**Point defects in crystals that contain sulfur: distance to the site's neighbours, change in volume per atom and substitution energy**

What follows is a table of 12 point defects in crystals that contain sulfur, each given with its distance to the site's neighbours, change in volume per atom and substitution energy. None of these figures was measured: they come from calculations with SevenNet-l3i5+D3(BJ), carried out in SevenNet 0.13.0.

| crystal | crystal structure | defect | mean distance to neighbours (Å) | change in volume (%) | substitution energy (eV) |
|---|---|---|---|---|---|
| ZnCdSeS | R3m | B-doped, cell of 32 atoms | 1.971 | 0.669 | 2.3 |
| SbSI | Pnma | Si-doped, cell of 24 atoms | 2.184 | -0.090 | 0.1 |
| Pd3P2S8 | P-3m1 | As-doped, cell of 26 atoms | 2.224 | 2.012 | 1.2 |
| GaAgSeS | P-4 | Zn-doped, cell of 32 atoms | 2.320 | -0.230 | 0.5 |
| W3MoS8 | P-6m2 | V-doped, cell of 48 atoms | 2.352 | -0.192 | 0.0 |
| ZnGa2S4 | P-42m | As-doped, cell of 28 atoms | 2.376 | 0.605 | 1.7 |
| PtSeS | P3m1 | Al-doped, cell of 24 atoms | 2.511 | 0.128 | -1.2 |
| Sb2AsS2 | C2/m | Mn-doped, cell of 30 atoms | 2.517 | -2.151 | 0.3 |
| Ga4Se3S | P3m1 | Hg-doped, cell of 48 atoms | 2.572 | 1.121 | 1.2 |
| W2Mo2Te3S5 | P3m1 | As-doped, cell of 36 atoms | 2.576 | -0.783 | -0.2 |
| HfTiS4 | P3m1 | In-doped, cell of 24 atoms | 2.594 | 2.717 | 3.0 |
| ZnCd3S4 | P3m1 | Sb-doped, −2.4% biaxial strain in the (0001) plane, cell of 32 atoms | 2.641 | 0.966 | 2.0 |

Crystals with a higher substitution energy tend, on the whole, to have a larger change in volume per atom as well. The tendency does not hold everywhere. For Mn-doped Sb2AsS2, the substitution energy is 0.3 eV, above the -1.2 eV of Al-doped PtSeS, but the change in volume per atom of Mn-doped Sb2AsS2, -2.151 %, is smaller than that of Al-doped PtSeS, 0.128 %.

The spread in substitution energy is bounded by Al-doped PtSeS, at -1.2 eV, and In-doped HfTiS4, at 3.0 eV. For the 3 members of the table that contain zinc, the mean substitution energy comes to 2.0 eV. The other crystals reach a mean of 0.5 eV. Each defect is neutral, and its energy is calculated for atoms exchanged with the pure elements.